Crystals of space group R-3m that contain carbon: calculated volume per atom and lattice parameter c

Below are volume per atom and lattice parameter c for 10 crystals of space group R-3m that contain carbon. All numbers come from r2SCAN calculations run in GPAW 26.7.0.

| crystal | volume per atom (Å³) | c (Å) |
|---|---|---|
| TiCrC2 | 9.16 | 14.55 |
| WMoC2 | 10.39 | 15.09 |
| Ta8C5 | 13.09 | 15.20 |
| HfTiC2 | 11.39 | 15.54 |
| HfWC2 | 11.27 | 15.57 |
| HfTaC2 | 11.77 | 15.80 |
| SiC | 11.00 | 15.97 |
| GeC | 12.34 | 16.39 |
| CaP2C | 27.08 | 17.70 |
| Nb2SiC | 14.17 | 19.20 |

Between TiCrC2 (9.16 Å³) and CaP2C (27.08 Å³) lies the whole spread of volume per atom in this table. Sorting by lattice parameter c puts the crystals roughly, but not strictly, in order of rising volume per atom. Not every pair fits. SiC has 15.97 Å for the lattice parameter c and Ta8C5 has 15.20 Å, but the volume per atom of SiC (11.00 Å³) is smaller than that of Ta8C5 (13.09 Å³).